# Calculated Fermi velocity and density of states near the Fermi level for crystals of space group P4/mmm

For 12 crystals of space group P4/mmm I calculated the Fermi velocity and density of states near the Fermi level with PBEsol, using FLEUR, and collected the results in the table below. Before these calculations, the structures had been relaxed with a different method, PBE. The mean atomic mass is listed for reference. It is fixed by the composition, not computed.

```
crystal  mean Fermi velocity (×10⁵ m/s)  mean atomic mass (u)  DOS within 0.2 eV of the Fermi level (states/eV per atom)
V2CN                              4.551                  32.0                                                      0.667
MnAl2Co                           3.937                  42.0                                                      0.442
BeFeNi2                           4.156                  45.6                                                      0.533
CdCuO2                            3.472                  52.0                                                      0.593
Al2FeRu                           3.451                  52.7                                                      0.941
MnNi                              3.367                  56.8                                                      0.733
TaNbSiC                           5.967                  78.5                                                      0.515
La2CuSi                           3.407                  92.4                                                      0.764
InTlSeS                           7.189                 107.6                                                      0.503
AlPt                              8.860                 111.0                                                      0.344
MgPb                             11.937                 115.8                                                      0.450
ZnCdPt2                          10.241                 142.0                                                      0.239
```

As a rough rule, crystals with a higher Fermi velocity here tend to have a lower density of states near the Fermi level, though not in every case. TaNbSiC and MnAl2Co go against the trend. The Fermi velocity is higher for TaNbSiC (5.967 ×10⁵ m/s versus 3.937 ×10⁵ m/s), but the density of states near the Fermi level of TaNbSiC (0.515 states/eV per atom) is higher than that of MnAl2Co (0.442 states/eV per atom). A further case is Al2FeRu against MnNi. With 3.451 ×10⁵ m/s against 3.367 ×10⁵ m/s, Al2FeRu has the higher Fermi velocity, but its density of states near the Fermi level is higher: 0.941 states/eV per atom against 0.733 states/eV per atom.